## Table of volume per atom and density for crystals that contain aluminium

This step of the workflow collects the volume per atom and density of 8 crystals that contain aluminium, each calculated with r2SCAN using VASP 6.6.1.

| crystal | structure | volume per atom (Å³) | density (g/cm³) |
|---|---|---|---|
| Al2SbP | Pm | 24.6 | 3.49 |
| MnAlSbS | R3m | 25.8 | 3.79 |
| Al3Ge2 | P4/mbm | 17.5 | 4.30 |
| Al6CoAg | P-6m2 | 15.6 | 4.38 |
| Al3In3Sb4N2 | P3m1 | 25.2 | 5.17 |
| AlGaIn2AsN3 | P3m1 | 15.8 | 5.82 |
| AlIn5N6 | P3m1 | 14.8 | 6.42 |
| Al7Ni5Pt2 | P2/m | 12.5 | 8.27 |

Looking at the density column, Al7Ni5Pt2 comes out on top with 8.27 g/cm³ and Al2SbP at the bottom with 3.49 g/cm³. In this table, a higher density mostly goes along with a smaller volume per atom. Al3Ge2 and Al3In3Sb4N2 are one counterexample. The density of Al3In3Sb4N2 (5.17 g/cm³) is higher than that of Al3Ge2 (4.30 g/cm³), but the volume per atom of Al3In3Sb4N2 (25.2 Å³) is larger than that of Al3Ge2 (17.5 Å³). Comparing Al3In3Sb4N2 with Al3Ge2, the volume per atom alone would suggest a lower density for Al3In3Sb4N2. Its atoms, however, are heavier on average, at 78.4 u compared with 45.2 u. As density equals mean atomic mass over volume per atom, this makes Al3In3Sb4N2 the denser crystal. If only the 3 crystals that contain antimony are considered, the mean density is 4.15 g/cm³. The remaining crystals give a mean of 5.84 g/cm³.